# Crystals that contain tin: calculated density, band gap and mean nearest-neighbour distance

The density, band gap and mean nearest-neighbour distance given here for 6 crystals that contain tin are results of r2SCAN+rVV10 calculations run in the unnamed plane-wave code. The mean atomic mass is fixed by the formula of each crystal.

| crystal | mean atomic mass (u) | density (g/cm³) | band gap (eV) | mean nearest-neighbour distance (Å) |
|---|---|---|---|---|
| HfSnO4 (I4_1/a) | 60 | 8.91 | 3.85 | 2.0015 |
| SnO2 (rutile) | 50 | 6.95 | 1.82 | 2.0517 |
| SnO2 (P4_2/nmc) | 50 | 7.40 | 1.72 | 2.0179 |
| SnS2 (P6_3mc) | 61 | 4.38 | 1.56 | 2.5712 |
| SnSe2 (CdI2 type) | 92 | 5.82 | 0.90 | 2.7134 |
| Sn3Te4 (R-3m) | 124 | 6.25 | 0.00 | 2.9381 |

Crystals with a larger band gap tend to have a smaller mean nearest-neighbour distance. The tendency does not hold for SnO2 (rutile) and SnO2 (P4_2/nmc). Although SnO2 (rutile) has a larger band gap, 1.82 eV against 1.72 eV, its mean nearest-neighbour distance of 2.0517 Å is larger than the 2.0179 Å of SnO2 (P4_2/nmc). Sn3Te4 has the largest mean nearest-neighbour distance in the set, 2.9381 Å, while HfSnO4 has the smallest mean nearest-neighbour distance, 2.0015 Å.